**Computed volume per atom, density of states near the Fermi level and density for crystals that contain cobalt**

Calculated values, PW91 in VASP: volume per atom, density of states near the Fermi level and density for 14 crystals that contain cobalt, one row per crystal.

<table>
<tr><th>crystal</th><th>structure</th><th>volume per atom (Å³)</th><th>DOS within 0.2 eV of the Fermi level (states/eV per atom)</th><th>density (g/cm³)</th></tr>
<tr><td>CoNi2Si6</td><td>I4/mmm</td><td>13.19</td><td>0.2</td><td>4.82</td></tr>
<tr><td>AlCo2Si2</td><td>P-3m1</td><td>12.41</td><td>0.3</td><td>5.38</td></tr>
<tr><td>CoSi2</td><td>fluorite</td><td>12.87</td><td>0.4</td><td>4.95</td></tr>
<tr><td>CoPdGe2</td><td>Pmn2_1</td><td>15.01</td><td>0.4</td><td>8.59</td></tr>
<tr><td>AlCo</td><td>CsCl type</td><td>11.58</td><td>0.4</td><td>6.16</td></tr>
<tr><td>Al6CoNi2</td><td>I4/mmm</td><td>15.23</td><td>0.5</td><td>4.10</td></tr>
<tr><td>Co2AgRh</td><td>P3m1</td><td>13.57</td><td>0.8</td><td>10.05</td></tr>
<tr><td>VCo2Sn</td><td>Heusler</td><td>13.65</td><td>1.1</td><td>8.74</td></tr>
<tr><td>CoPd</td><td>WC type</td><td>13.41</td><td>1.1</td><td>10.24</td></tr>
<tr><td>AlCo2Mo</td><td>P4/mmm</td><td>12.60</td><td>1.2</td><td>7.93</td></tr>
<tr><td>Co3Pd</td><td>P4/mmm</td><td>12.11</td><td>1.2</td><td>9.71</td></tr>
<tr><td>CoRh</td><td>R-3m</td><td>12.80</td><td>1.6</td><td>10.50</td></tr>
<tr><td>CoRh</td><td>CsCl type</td><td>13.08</td><td>1.6</td><td>10.27</td></tr>
<tr><td>CoPt</td><td>CsCl type</td><td>13.72</td><td>1.8</td><td>15.38</td></tr>
</table>

On the whole the density goes up with the density of states near the Fermi level, with some exceptions. One exception is AlCo2Mo: its density of states near the Fermi level is higher than that of Co2AgRh (1.2 states/eV per atom against 0.8 states/eV per atom), yet its density is lower (7.93 g/cm³ against 10.05 g/cm³). The density runs from 4.10 g/cm³ for Al6CoNi2 up to 15.38 g/cm³ for CoPt.

I expect the PW91 volumes to be slightly too large and the densities slightly too low.